## Young's modulus and longitudinal speed of sound for a set of crystals of two elements

For 13 crystals of two elements we calculated the Young's modulus and longitudinal speed of sound with rVV10, using VASP, and collected the results in the table below.

| crystal | structure | Young's modulus (GPa) | longitudinal speed of sound (km/s) |
|---|---|---|---|
| TaC | rock salt | 504.84 | 6.474 |
| VC | rock salt | 493.14 | 9.948 |
| HfC | rock salt | 425.43 | 6.175 |
| TiC | rock salt | 423.19 | 9.986 |
| ZrC | rock salt | 380.30 | 8.140 |
| ThN | rock salt | 222.74 | 5.016 |
| LaN | rock salt | 172.66 | 5.656 |
| HfO2 | I4_1/amd | 132.99 | 5.517 |
| SnO2 | I4_1/amd | 122.77 | 5.892 |
| MoTe2 | Pa-3 | 101.42 | 4.247 |
| PdTe2 | Pa-3 | 60.18 | 3.588 |
| ZrTe2 | Pa-3 | 59.90 | 3.882 |
| InAg3 | Cu3Au type | 53.85 | 3.331 |

Across the table, a higher longitudinal speed of sound tends to go with a higher Young's modulus. TiC and TaC are an example where the tendency fails: the longitudinal speed of sound of TiC is higher (9.986 km/s against 6.474 km/s), and still its Young's modulus, 423.19 GPa, is lower than the 504.84 GPa found for TaC.